Table contents: energy above the bulk and ionisation energy of 6 sheets that contain magnesium, from LDA calculations performed with CP2K 2026.2.

| crystal | form | energy above the bulk (J/m²) | ionisation energy (eV) |
|---|---|---|---|
| MgH2O2 | 2 layers | 0.70 | 4.4 |
| Mg2ZnCl6 | single layer | 0.15 | 8.4 |
| MgAl2H8 | 2 layers | 0.44 | 7.5 |
| MgCl2 | single layer | 0.17 | 8.9 |
| MgCdCl4 | 2 layers | 0.15 | 8.2 |
| MgSnO2 | single layer | 0.38 | 5.5 |

Crystals with a higher ionisation energy tend to have a lower energy above the bulk. Compared with MgCdCl4, MgCl2 has a higher ionisation energy (8.9 eV against 8.2 eV), while its energy above the bulk is higher (0.17 J/m² against 0.15 J/m²). Averaged over the 3 crystals that contain chlorine, the energy above the bulk is 0.16 J/m². The other crystals average 0.51 J/m².